## Worked example: maximum atomic spin moments of crystals of space group I-4m2

In this exercise we work with 12 crystals of space group I-4m2, whose maximum atomic spin moments were computed at the PBEsol level in Quantum ESPRESSO 7.5. Unlike the other columns, the mean atomic mass comes from the chemical formula, not from the calculations.

```
crystal	mean atomic mass (u)	max. spin moment of an atom (μB)
Li2FeNiO4	24.1	2.73
MgCo4O5	34.0	2.29
MnCoCu2O4	38.1	3.21
ZrVNiSi2	51.4	0.26
ZrVCoSi2	51.5	0.85
CrWCN	65.5	1.77
FePtB2	68.1	0.77
ZrVIrSi2	78.1	1.45
LaCoNiGe2	80.4	0.95
BaNbMnAs2	87.0	2.74
Mn2HgTe3	115.5	4.23
Co2PtIr	126.3	1.60
```

Comparing mean atomic mass with maximum atomic spin moment row by row, no consistent pattern appears. The maximum atomic spin moment ranges from 0.26 μB for ZrVNiSi2 up to 4.23 μB for Mn2HgTe3. Averaged over the 3 crystals that contain manganese, the maximum atomic spin moment comes to 3.39 μB, compared with 1.41 μB for the rest.